Below are the formation energy, minimum optical phonon frequency and Fermi velocity of 8 crystals that contain lead. All values were calculated with r2SCAN using GPAW 26.7.0.

| crystal | formation energy (eV/atom) | min. optical phonon at Γ (cm⁻¹) | mean Fermi velocity (×10⁵ m/s) |
|---|---|---|---|
| Al2Pb (antifluorite) | 0.5058 | 141 | 9.27 |
| Fe2CoPb (F-43m) | 0.3587 | 155 | 3.15 |
| Ag2Pb (antifluorite) | 0.2743 | 81 | 10.62 |
| Cd2Pb (antifluorite) | 0.1148 | 77 | 10.15 |
| In2Pb (antifluorite) | 0.0813 | 79 | 7.80 |
| Au3Pb (Fm-3m) | 0.0255 | 67 | 10.65 |
| YPb3 (Cu3Au type) | −0.4028 | 63 | 6.44 |
| BaAlPb (P-6m2) | −0.4720 | −60 | 5.83 |

Of all entries, Au3Pb has the highest Fermi velocity, at 10.65 ×10⁵ m/s, and Fe2CoPb the lowest, at 3.15 ×10⁵ m/s. There is no clear link between Fermi velocity and formation energy among these crystals.

For the phonon frequencies tabulated here, a negative sign marks an imaginary mode, and an imaginary mode shows that the structure is not stable in its present form.